Results for crystals of three elements: minimum direct gaps

The following table lists 14 crystals of three elements together with their minimum direct gaps, values that were obtained from HSE06@PBE calculations carried out in GPAW. Structural relaxation had been performed earlier with rev-vdW-DF2, and the resulting crystal structures were used as they were. The column of mean atomic masses stands apart from the rest, as these values follow from the formula rather than from the calculations.

```
crystal,structure,mean atomic mass (u),minimum direct gap (eV)
MgGeF4,Pmn2_1,29,5.6
B2CS,P3m1,16,4.9
AlB2N3,Fmm2,15,3.8
In2B3N5,Fmm2,33,3.7
PbBrF,P4/nmm,102,3.5
GeIBr,P3m1,93,2.8
PdSe2O5,C2/c,43,2.6
PdBrCl,Cc,74,2.4
W2TeSe3,C2/m,122,1.6
Pb8SeS7,Fmm2,123,1.5
Ge7SnSe8,Cm,79,1.4
Sn2SeS,Pmn2_1,87,1.2
WTeSe,P3m1,130,0.7
Bi2TeO2,R3m,116,0.7
```

The minimum direct gap and the mean atomic mass tend to run in opposite directions here: a larger minimum direct gap usually goes together with a lower mean atomic mass. An exception can be seen in PbBrF compared with PdBrCl, since PbBrF has a larger minimum direct gap (3.5 eV as opposed to 2.4 eV) but a higher mean atomic mass (102 u as opposed to 74 u). For the 3 crystals that contain tellurium, the minimum direct gap averages 1.0 eV, whereas for the remaining crystals it averages 3.0 eV.